For 8 crystals of three elements, the table gives the transverse speeds of sound. These are calculated values, obtained with PET-OMAD-S in UPET 0.3.1. Note the difference in origin: the mean atomic mass follows from the formula, while the other values were calculated.

| crystal | mean atomic mass (u) | transverse speed of sound (km/s) |
|---|---|---|
| HgBiAs (R3m) | 161.50 | 1.0 |
| NbWMo2 (F-43m) | 117.16 | 2.7 |
| NaCaI3 (Pnma) | 88.75 | 1.1 |
| GaIn4Sb5 (Imm2) | 113.78 | 1.9 |
| AlGa2As3 (Cmc2_1) | 65.20 | 2.8 |
| YIn5N6 (P2/m) | 62.25 | 3.4 |
| In2Ag3Au3 (P-6m2) | 143.02 | 1.3 |
| Hf5GeN8 (F-43m) | 76.94 | 3.1 |

On the whole, the mean atomic mass is lower where the transverse speed of sound is higher, although this is a tendency and not a strict rule. One exception: NbWMo2 has a higher transverse speed of sound than NaCaI3 (2.7 km/s against 1.1 km/s), while its mean atomic mass is higher (117.16 u against 88.75 u). The transverse speed of sound ranges from 1.0 km/s for HgBiAs up to 3.4 km/s for YIn5N6.